In this section we look at 11 crystals of three elements, whose elastic constant C12 and density of states near the Fermi level were calculated with LDA in GPAW 26.7.0 and are given in the table below.

| crystal | C12 (GPa) | DOS within 0.2 eV of the Fermi level (states/eV per atom) |
|---|---|---|
| MgZnSn (half-Heusler) | 45 | 0.225 |
| CaHg2Sb2 (P-3m1) | 49 | 0.134 |
| LuHgSn (half-Heusler) | 68 | 0.598 |
| TaSi3Ge4 (P-43m) | 69 | 0.438 |
| MgZnCu2 (Heusler) | 108 | 0.255 |
| ScGaAg2 (Heusler) | 116 | 0.354 |
| Ti2MnCr (Heusler) | 152 | 1.595 |
| ScPt2Sn (Heusler) | 177 | 0.510 |
| TiGaNi2 (Heusler) | 189 | 0.814 |
| TaNbC2 (P4/mmm) | 263 | 0.330 |
| ScB2C2 (P4/mbm) | 295 | 0.167 |

In this table, the density of states near the Fermi level and the elastic constant C12 show no clear relation to each other. In the table, ScB2C2 has the highest elastic constant C12 and MgZnSn the lowest, with values of 295 GPa and 45 GPa respectively. Among the crystals, 3 contain scandium. Their elastic constant C12 averages 196 GPa, and that of the others averages 118 GPa.